### Density of states near the Fermi level and maximum atomic spin moment of films with (110) faces: calculated values

Calculated values of the density of states near the Fermi level and maximum atomic spin moment are reported here for 17 films with (110) faces. All calculations were carried out in VASP 6.6.1 at the r2SCAN+rVV10 level. Relaxation of the crystal structures was carried out earlier with PBEsol.

| crystal | crystal structure | film | DOS within 0.2 eV of the Fermi level (states/eV per atom) | max. spin moment of an atom (μB) |
|---|---|---|---|---|
| GdC2(110) | I4/mmm | 13.0 Å | 0.26 | 6.766 |
| CoNiSi2(110) | Pmm2 | 8.6 Å | 0.47 | 0.620 |
| MnNi2Sn(110) | Heusler | 6.3 Å | 0.49 | 4.035 |
| MnCo2Sb(110) | Heusler | 8.4 Å | 0.49 | 3.866 |
| MnFeNi(110) | I4mm | 3.4 Å | 0.56 | 3.886 |
| Al3Co5Pt2(110) | – | 10 Å, Pt at the surface | 0.58 | 1.878 |
| FeCoB(110) | Fmmm | 7.1 Å | 0.60 | 2.953 |
| AlCoCuW(110) | P4mm | 5.9 Å | 0.61 | 1.430 |
| MnNi2Sb(110) | Heusler | 4.2 Å | 0.61 | 4.052 |
| ZrCo2Sn(110) | Heusler | 6.6 Å | 0.61 | 1.213 |
| MnAlFe2(110) | Heusler | 6.0 Å | 0.75 | 3.165 |
| FeNi(110) | P4/mmm | 8.7 Å | 0.75 | 3.142 |
| MnCdCoSi(110) | P4mm | 3.9 Å | 0.81 | 3.778 |
| MnRh(110) | CsCl type | 12.7 Å | 0.83 | 4.100 |
| FeW3(110) | Fm-3m | 8.7 Å | 0.85 | 2.611 |
| CoNiRu2(110) | Pmmm | 6.3 Å | 1.02 | 1.750 |
| CrFeRh2(110) | Pmmm | 4.2 Å | 1.07 | 3.293 |

The largest maximum atomic spin moment in the table is found for GdC2(110) (6.766 μB), the smallest for CoNiSi2(110) (0.620 μB). No consistent trend of the maximum atomic spin moment with the density of states near the Fermi level could be identified in the table. For the 8 entries that contain cobalt, the mean maximum atomic spin moment comes to 2.186 μB. The other entries give a mean of 3.894 μB.